## Computed Young's modulus, density and elastic constant C11 for a set of crystals of three elements

What follows is a table of Young's modulus, density and elastic constant C11 for 18 crystals of three elements, computed with UPET 0.3.1 at the PET-OMat-S level. The mean atomic mass in the table is not a result of the calculations but follows directly from the chemical formula.

| crystal | structure | Young's modulus (GPa) | mean atomic mass (u) | density (g/cm³) | C11 (GPa) |
|---|---|---|---|---|---|
| AlCuIr2 | P3m1 | 258 | 118.74 | 14.1 | 374.0 |
| TaMoN | R3m | 197 | 96.97 | 12.6 | 344.4 |
| Ni2CuPt | P-6m2 | 194 | 94.00 | 12.4 | 322.3 |
| FeRu2Pb | Heusler | 172 | 116.30 | 12.2 | 253.1 |
| TaNbC | P3m1 | 262 | 95.29 | 11.2 | 401.1 |
| Al6Pt3Ir | P3m1 | 188 | 93.94 | 9.7 | 240.6 |
| NbZn2Fe | P4/mmm | 136 | 69.88 | 7.9 | 199.2 |
| Hg3TeSe2 | P3m1 | 36 | 147.89 | 7.5 | 60.5 |
| Zr4CN3 | Pm-3m | 370 | 52.37 | 7.0 | 487.4 |
| MgAgSb | P4/nmm | 43 | 84.64 | 6.2 | 73.8 |
| Zn5CuO6 | P3m1 | 105 | 40.54 | 5.5 | 181.1 |
| SiGe4Sn | P3m1 | 88 | 72.89 | 4.8 | 104.2 |
| HfSi5N8 | I-4 | 171 | 30.78 | 4.8 | 267.7 |
| LaScH4 | R-3m | 95 | 31.32 | 4.3 | 117.1 |
| Cu3PS3 | R3c | 54 | 45.40 | 4.3 | 92.3 |
| MgSnAs2 | R3m | 46 | 73.21 | 4.2 | 73.2 |
| K2ReBr6 | Fm-3m | 12 | 82.65 | 4.1 | 15.9 |
| AlInP2 | R3m | 93 | 50.94 | 3.6 | 123.2 |

The Young's moduli and elastic constants C11 in the table broadly rise together, so that a crystal with a higher Young's modulus usually also has a higher elastic constant C11. Set against HfSi5N8, Al6Pt3Ir breaks the pattern: with 188 GPa its Young's modulus is higher than the 171 GPa of HfSi5N8, but with 240.6 GPa its elastic constant C11 is lower than the 267.7 GPa of HfSi5N8. For the 3 crystals that contain nitrogen, the mean elastic constant C11 comes to 366.5 GPa, against 175.4 GPa for the other entries.